These are my r2SCAN results from the unnamed code for 8 point defects in crystals that contain nitrogen, listing the maximum atomic spin moment and density of states near the Fermi level of each. The structures were relaxed beforehand with PBE, not with the method used for these values.

```
crystal    crystal structure                                                    defect  max. spin moment of an atom (μB)  DOS within 0.4 eV of the Fermi level (states/eV per atom)
Ti3Cr2N5                R-3m                                                     20% C                             2.346                                                      0.246
ZrHfCrN3                P3m1                          N interstitial, cell of 37 atoms                             2.291                                                      0.233
Ta4Co2N                Fd-3m                              Co vacancy, cell of 27 atoms                             1.590                                                      0.659
Ta3Nb2VN6                 P3  N vacancy (next to 1 Nb, 3 Ta and 1 V), cell of 35 atoms                             0.882                                                      0.181
ZrTi3N4                 Cmmm                                 V-doped, cell of 32 atoms                             1.446                                                      0.398
HfTaCr4N6               P3m1                       Hf-on-Ta antisite, cell of 48 atoms                             2.080                                                      0.359
NbVN2                   Pmm2        N vacancy (next to 2 Nb and 4 V), cell of 31 atoms                             0.338                                                      0.229
CrMoCN                  P3m1                                Sb-doped, cell of 36 atoms                             1.742                                                      0.488
```

Of all the entries, Ti3Cr2N5 with 20% C comes out with the largest maximum atomic spin moment (2.346 μB), while the smallest maximum atomic spin moment belongs to the N vacancy in NbVN2 (0.338 μB). As far as I can tell, the density of states near the Fermi level doesn't follow the maximum atomic spin moment here, in either direction.